Crystals of space group P-3m1, calculated elastic constant C33, mean nearest-neighbour distance and elastic constant C13

This table holds calculated elastic constant C33, mean nearest-neighbour distance and elastic constant C13 of 10 crystals of space group P-3m1. Method: PET-OMAD-S, program: UPET. Unlike the other columns, mean atomic mass needs no calculation beyond the formula.

```
crystal       C33 (GPa)  mean atomic mass (u)  mean nearest-neighbour distance (Å)  C13 (GPa)
Sc2C              121.5                 33.97                                2.257      19.99
CaHg2Sb2           53.7                136.96                                2.924      26.67
Ba2SnS3            67.7                 81.59                                3.057      39.93
AlIn2As3           97.3                 80.23                                2.721      56.31
Al2CuAg           165.9                 56.34                                2.492      60.95
Al3Pt2            285.3                 94.22                                2.513      94.63
Al2GaN3           617.5                 27.62                                2.043      96.00
Y4AlGaN6          334.5                 44.70                                2.291      98.89
Ti3Ta3Cu2Ru4      313.2                101.49                                2.633     151.63
Nb2VC3            435.5                 45.46                                2.155     204.33
```

- A higher elastic constant C13 is mostly found in crystals whose elastic constant C33 is higher.
- Sc2C does not fit this trend. Its elastic constant C33 is higher than that of Ba2SnS3 (121.5 GPa against 67.7 GPa), yet its elastic constant C13 is lower (19.99 GPa against 39.93 GPa).
- Elastic constant C33 ranges from 53.7 GPa for CaHg2Sb2 to 617.5 GPa for Al2GaN3.